Here are 12 crystals of three elements. The columns show mean nearest-neighbour distance, density and band gap. These are calculated values. The method is PBE+D3, and the program is GPAW.

| crystal | mean nearest-neighbour distance (Å) | density (g/cm³) | band gap (eV) |
|---|---|---|---|
| ZnSnAs2 (I-42d) | 2.5068 | 5.46 | 0.00 |
| GaInAs2 (P-4m2) | 2.5373 | 5.33 | 0.00 |
| InAuO (Cmme) | 2.1578 | 8.58 | 0.00 |
| B2PN (P-6m2) | 1.6850 | 2.20 | 0.00 |
| SrAl3Ga (F222) | 2.7878 | 3.60 | 0.00 |
| Sb2TeSe2 (R-3m) | 2.8896 | 6.13 | 0.24 |
| AlCuTe2 (I-42d) | 2.5880 | 5.28 | 1.20 |
| Na2HgO2 (I4/mmm) | 2.1215 | 5.88 | 1.80 |
| Zn4SeS3 (P-43m) | 2.3502 | 4.48 | 1.87 |
| SrCeO3 (P3m1) | 2.3002 | 5.94 | 1.89 |
| Mg2SeS (P-4m2) | 2.4821 | 2.74 | 2.88 |
| CsMgBr3 (P6_3/mmc) | 2.9207 | 3.91 | 4.12 |

Sort the crystals by band gap. The mean nearest-neighbour distance then shows no clear order.